**Bulk modulus and mean nearest-neighbour distance of crystals of space group Pm-3m that contain tellurium**

For 6 crystals of space group Pm-3m that contain tellurium, we calculated the bulk modulus and mean nearest-neighbour distance with PBE, using Quantum ESPRESSO 7.5. The results are collected in the table below.

```
crystal   bulk modulus (GPa)  mean nearest-neighbour distance (Å)
Pb4Te3Se                  40                                 3.24
Pb4TeSe3                  44                                 3.16
Y4PTe3                    69                                 3.02
Sn3PbTe4                  41                                 3.22
SnPb3Te4                  40                                 3.26
Te                        50                                 3.20
```

Of all entries, SnPb3Te4 has the largest mean nearest-neighbour distance (3.26 Å), while Y4PTe3 has the smallest (3.02 Å). As a rule, the bulk modulus tends to be lower where the mean nearest-neighbour distance is larger. Compare Te and Pb4TeSe3: Te has a larger mean nearest-neighbour distance, 3.20 Å against 3.16 Å, and still its bulk modulus of 50 GPa is higher than the 44 GPa of Pb4TeSe3.